# Calculated lattice parameter a, density, band gap and formation energy for crystals of space group R3m that contain sulfur

Here you will find 11 crystals of space group R3m that contain sulfur together with their lattice parameter a, density, band gap and formation energy. Every value comes from a vdW-DF-C09 calculation run in SIESTA.

| crystal | a (Å) | density (g/cm³) | band gap (eV) | formation energy (eV/atom) |
|---|---|---|---|---|
| MgSnS3 | 3.828 | 3.82 | 0.0 | -0.8681 |
| ScGeSbS4 | 3.754 | 4.02 | 0.0 | -1.0130 |
| GeS | 3.811 | 4.35 | 0.3 | -0.5471 |
| Zn5SeS4 | 3.855 | 4.35 | 1.7 | -0.8370 |
| LiSbSO | 3.609 | 4.55 | 1.5 | -1.1913 |
| MnSnS3 | 3.539 | 4.60 | 0.0 | -0.6454 |
| InSb3S6 | 3.905 | 4.78 | 0.3 | -0.5217 |
| Cu5SeS4 | 3.643 | 4.87 | 0.0 | -0.1659 |
| FeSnS3 | 3.516 | 4.89 | 0.0 | -0.5209 |
| NiSnS3 | 3.568 | 5.04 | 0.0 | -0.5082 |
| NbTeS | 3.490 | 6.23 | 0.0 | -0.8602 |

The largest lattice parameter a in this set belongs to InSb3S6 (3.905 Å). The smallest belongs to NbTeS (3.490 Å). There is a general trend in the table for the density to be lower where the lattice parameter a is larger. An example that goes the other way: the lattice parameter a of InSb3S6 (3.905 Å) is larger than that of ScGeSbS4 (3.754 Å), and still InSb3S6 has a higher density, 4.78 g/cm³ compared with 4.02 g/cm³.